Elemental crystals: calculated density, maximum zone-centre phonon frequency without LO shift and volume per atom

The table below gives the density, maximum zone-centre phonon frequency without LO shift and volume per atom for 6 elemental crystals, all of them calculated with PBE+rVV10L in VASP.

\begin{tabular}{lrrr}
\hline
crystal & density (g/cm³) & max. phonon at Γ, no LO shift (cm⁻¹) & volume per atom (Å³) \\
\hline
Ru (hcp) & 12.38 & 258.49 & 13.6 \\
Te (P3\_121) & 6.34 & 125.92 & 33.4 \\
Pt (hcp) & 20.81 & 176.10 & 15.6 \\
Al (hcp) & 2.71 & 296.15 & 16.6 \\
Mg (hcp) & 1.77 & 253.93 & 22.8 \\
C (R-3m) & 2.13 & 1574.91 & 9.4 \\
\hline
\end{tabular}

Crystals with a higher maximum zone-centre phonon frequency without LO shift tend to have a smaller volume per atom, although the trend is not strict. An exception is Al: its maximum zone-centre phonon frequency without LO shift of 296.15 cm⁻¹ is higher than that of Ru (258.49 cm⁻¹), but its volume per atom is larger, 16.6 Å³ compared with 13.6 Å³.